**Calculated distance to the site's neighbours and change in volume per atom of point defects in crystals that contain copper**

This table gives the distance to the site's neighbours and change in volume per atom of 12 point defects in crystals that contain copper as calculated with PET-OMAD-S in UPET.

```
crystal     crystal structure                      defect  mean distance to neighbours (Å)  change in volume (%)
Cu2S3O12                  R-3  Ni-doped, cell of 34 atoms                             1.90                 −2.19
InCuSe2                 I-42d  Pd-doped, cell of 32 atoms                             2.46                 −1.92
In4CuAg                  I422  Cd-doped, cell of 24 atoms                             2.90                  1.56
GaCuTe2                 I-42d                      25% Ge                             2.74                  1.54
MgCu2GeTe4              I-42m                      25% As                             2.42                 −6.12
Cu4SeO                  P-43m  Br-doped, cell of 24 atoms                             2.25                  0.39
Cu2S                     Cmcm   P-doped, cell of 24 atoms                             2.22                 −0.17
ScCu2                  I4/mmm  Pt-doped, cell of 27 atoms                             2.72                  0.93
ZnCuTeS                   R3m                      25% Sb                             2.63                  5.96
CuAg5Sn2                   Pm                      25% Pb                             2.99                  2.01
Al3NiCu                  P3m1                    16.7% Co                             2.53                 −0.16
Cu2Sb                  P4/nmm                    12.5% Pb                             2.82                  0.69
```

- No crystal here exceeds CuAg5Sn2 with 25% Pb in distance to the site's neighbours, which reaches 2.99 Å, and none falls below Ni-doped Cu2S3O12, which comes to 1.90 Å.
- The change in volume per atom and the distance to the site's neighbours move mostly in the same direction: a larger change in volume per atom usually goes with a larger distance to the site's neighbours.
- ZnCuTeS with 25% Sb and Cu2Sb with 12.5% Pb go against this tendency: ZnCuTeS with 25% Sb has the larger change in volume per atom (5.96 % against 0.69 %), yet its distance to the site's neighbours is smaller, 2.63 Å against 2.82 Å.
- A mean distance to the site's neighbours of 2.25 Å is found for the 3 crystals that contain sulfur, compared with 2.65 Å for all others.